Calculated values: mean nearest-neighbour distance and density of crystals of space group C2/m that contain tellurium

The table lists the calculated mean nearest-neighbour distance and density of 13 crystals of space group C2/m that contain tellurium, obtained with PET-OMat-S+D3(BJ) in UPET.

| crystal | mean nearest-neighbour distance (Å) | density (g/cm³) |
|---|---|---|
| Bi2Sb4Te3Se6 | 2.8838 | 6.779 |
| Sb2Te3 | 2.8880 | 6.698 |
| Bi4AsTe4Cl | 3.0277 | 7.705 |
| Bi6Te7Se2 | 2.9953 | 7.794 |
| AlTe | 2.6076 | 4.232 |
| ZnPTe3 | 2.4911 | 5.764 |
| Sb4Te5Se | 3.0062 | 6.486 |
| Bi4Te3 | 3.0928 | 8.541 |
| BiSbTe2Se | 2.9877 | 7.181 |
| Bi2Te3 | 3.1021 | 7.857 |
| As2Te3 | 2.7384 | 6.421 |
| Sb4Te4SeS | 2.9494 | 6.242 |
| ThTe2I2 | 2.9890 | 6.405 |

Crystals with a higher density tend to have a larger mean nearest-neighbour distance. One exception is Bi2Sb4Te3Se6, whose density (6.779 g/cm³) is higher than that of ThTe2I2 (6.405 g/cm³) while its mean nearest-neighbour distance (2.8838 Å) is smaller than that of ThTe2I2 (2.9890 Å). The same holds for BiSbTe2Se and Sb4Te5Se: although the density of BiSbTe2Se (7.181 g/cm³) is higher than that of Sb4Te5Se (6.486 g/cm³), the mean nearest-neighbour distance of BiSbTe2Se (2.9877 Å) is smaller than that of Sb4Te5Se (3.0062 Å). Of all entries, Bi2Te3 has the largest mean nearest-neighbour distance and ZnPTe3 the smallest mean nearest-neighbour distance, with 3.1021 Å and 2.4911 Å.